We ran r2SCAN calculations in VASP for 6 crystals with the zinc-blende structure that contain selenium. The table shows the resulting shear modulus, Debye temperature and lattice parameter a.

| crystal | shear modulus (GPa) | elastic Debye temperature (K) | a (Å) |
|---|---|---|---|
| BeSe | 56.35 | 464.80 | 5.1672 |
| MnSe | 14.30 | 207.49 | 5.9249 |
| MgSe | 18.02 | 264.05 | 5.9390 |
| CdSe | 15.09 | 181.25 | 6.1386 |
| HgSe | 13.62 | 143.16 | 6.1931 |
| YSe | 8.91 | 152.62 | 6.3745 |

Of all entries, BeSe has the highest Debye temperature, 464.80 K. HgSe has the lowest one, 143.16 K. In this table, shear modulus and Debye temperature tend to rise together. Compare CdSe (shear modulus 15.09 GPa, Debye temperature 181.25 K) with MnSe (shear modulus 14.30 GPa, Debye temperature 207.49 K). Here the crystal with the higher shear modulus has the lower Debye temperature.